## Crystals that contain cadmium: computed Debye temperature and minimum optical phonon frequency

Using UPET at the PET-MAD-S 1.6 level, we obtain the Debye temperature and minimum optical phonon frequency of 16 crystals that contain cadmium, listed in the table.

| crystal | structure | elastic Debye temperature (K) | min. optical phonon at Γ (cm⁻¹) |
|---|---|---|---|
| Cs2CdAu4S4 | Ibam | 126 | 16.6 |
| CdSnAsP | I2_12_12_1 | 243 | 53.0 |
| TlCdI3 | Cmcm | 117 | 25.9 |
| ZnCdTe2 | Pmc2_1 | 177 | 29.7 |
| CdPb3Te2Se2 | R3m | 156 | 34.5 |
| TlCdAg2 | Pmm2 | 144 | 45.3 |
| CdZnS2 | P-4m2 | 268 | 68.9 |
| BeCdSeS | Pmm2 | 311 | 86.3 |
| Sr3CdF8 | C2/m | 329 | 81.3 |
| ZnCd2Te3 | Cm | 173 | 27.6 |
| CdSb2 | P2_1/m | 178 | 47.4 |
| ZrCdAu6Se6 | R3 | 149 | 27.7 |
| ZnCdSe2 | P3m1 | 220 | 43.8 |
| CdS2 | Pa-3 | 292 | 55.8 |
| Cd2SnPb2S5 | R3m | 223 | 33.6 |
| Mg3Cd5SeS7 | R3m | 235 | 21.4 |

The Debye temperature and the minimum optical phonon frequency tend to move together: where the Debye temperature is higher, the minimum optical phonon frequency is usually higher too. A comparison of Mg3Cd5SeS7 and TlCdAg2 runs against this tendency. Mg3Cd5SeS7 has the higher Debye temperature of the two (235 K against 144 K), while its minimum optical phonon frequency (21.4 cm⁻¹) is lower than that of TlCdAg2 (45.3 cm⁻¹). The Debye temperature is highest for Sr3CdF8, at 329 K, and lowest for TlCdI3, at 117 K.